Computed densities of states near the Fermi level across crystals of three elements

Calculated densities of states near the Fermi level for 16 crystals of three elements (WC, Quantum ESPRESSO). Geometries: taken from a prior relaxation with PBE. The mean atomic mass needs no calculation beyond the formula.

```
crystal            mean atomic mass (u)  DOS within 0.2 eV of the Fermi level (states/eV per atom)
GaIn3Bi4 (P-43m)                  156.3                                                       0.14
Zr3Mo3Bi2 (R32)                   122.4                                                       0.63
Ta2NbSi6 (C222)                    69.3                                                       0.37
HfTiSi2 (Pmc2_1)                   70.6                                                       0.28
Fe3Co2Ni (P4/mmm)                  57.3                                                       1.03
Fe2MoB4 (Immm)                     35.8                                                       0.55
LaAlRu (Imma)                      89.0                                                       0.67
NiPtGe (P3m1)                     108.8                                                       0.47
Zr4HfN5 (I4/m)                     61.3                                                       0.35
Zn4Ni3Pt (R3)                      79.1                                                       0.49
GaFe2N3 (Imm2)                     37.2                                                       0.59
TiTaGe2 (Pmm2)                     93.5                                                       0.47
ZrTi3Si4 (Pm)                      43.4                                                       0.31
Ga2PN (P3m1)                       46.1                                                       0.09
TiNiSi4 (F222)                     36.5                                                       0.60
ScNbTe3 (R-3)                     104.1                                                       0.64
```

In this table the density of states near the Fermi level and the mean atomic mass show no clear relation.